Here are the birefringence and effective hole mass for 11 crystals that contain oxygen. All values were calculated with LDA, using Quantum ESPRESSO 7.5.

```
crystal                    birefringence, extraordinary less ordinary index  hole mass (mₑ)
KLaO2 (R-3m)                                                        −0.2083             1.5
TiO2 (I4_1/amd)                                                     −0.1171             1.4
MgSnO3 (R-3)                                                        −0.0917             1.8
LiAlO2 (R-3m)                                                       −0.0528             1.7
LiHO (P4/nmm)                                                       −0.0361             1.7
MgO (rock salt)                                                      0.0000             0.9
HfPbO3 (cubic perovskite)                                            0.0000             0.4
BaO (rock salt)                                                      0.0000             0.9
SiO2 (rutile)                                                        0.0457             1.2
GeO2 (rutile)                                                        0.0765             1.2
HfO2 (rutile)                                                        0.1287             1.9
```

The effective hole mass does not follow the birefringence in any obvious pattern here. HfO2 has the highest birefringence in the table, 0.1287, and KLaO2 the lowest, -0.2083.